## Computed Poisson's ratio and Young's modulus across crystals that contain molybdenum

Calculations with vdW-DF-C09 in SIESTA gave the Poisson's ratio and Young's modulus shown here. The set covers 7 crystals that contain molybdenum.

```
crystal           Poisson's ratio  Young's modulus (GPa)
WMo (CsCl type)            0.2957                  378.0
Ba2CaMoO6 (I4/m)           0.3846                   85.2
MoS2 (R-3m)                0.1765                  119.7
HfCdMoO6 (P312)            0.3258                  140.8
WMo3S8 (Pmm2)              0.1994                  119.0
CdMoSiO6 (P312)            0.3317                  150.3
MoS2 (P6_3/mmc)            0.2010                  118.0
```

Top of the range in Young's modulus: WMo, 378.0 GPa. Bottom: Ba2CaMoO6, 85.2 GPa. Sorting by Young's modulus does not sort the Poisson's ratio in any clear way.